The following table gives calculated change in volume per atom and distance to the site's neighbours for 9 point defects in crystals that contain indium. The calculations used PET-OMAD-S+D3(BJ) and were carried out with UPET.

| crystal | crystal structure | defect | change in volume (%) | mean distance to neighbours (Å) |
|---|---|---|---|---|
| GaInAs2 | Cm | Cd-doped, cell of 24 atoms | −0.417 | 2.5627 |
| GaIn2AsP2 | P3m1 | 25% Te | 7.417 | 2.7333 |
| GaIn3SbP3 | Pmm2 | 16.7% Sn | 0.517 | 2.6570 |
| ZnIn2O4 | spinel | 12.5% Ge | −2.047 | 1.9541 |
| Al5In2Sb6As | Cm | Ga-doped, cell of 28 atoms | −0.161 | 2.6191 |
| InAgS2 | I-42d | Zn-doped, cell of 32 atoms | −1.901 | 2.2985 |
| AlIn6As5P2 | Cm | 8.33% Pb | 0.964 | 2.6863 |
| InN | wurtzite | 12.5% S | 6.848 | 2.4595 |
| InSb | I-4m2 | 25% Sn, +1% biaxial strain in the (001) plane | 1.465 | 2.8294 |

Within the table, the change in volume per atom is largest for GaIn2AsP2 with 25% Te, at 7.417 %, and smallest for ZnIn2O4 with 12.5% Ge, at −2.047 %. As a tendency, the distance to the site's neighbours is larger for crystals whose change in volume per atom is larger. The tendency does not hold for InN with 12.5% S and GaIn3SbP3 with 16.7% Sn. Although the change in volume per atom of InN with 12.5% S is larger (6.848 % compared with 0.517 %), its distance to the site's neighbours, 2.4595 Å, is smaller than that of GaIn3SbP3 with 16.7% Sn, 2.6570 Å.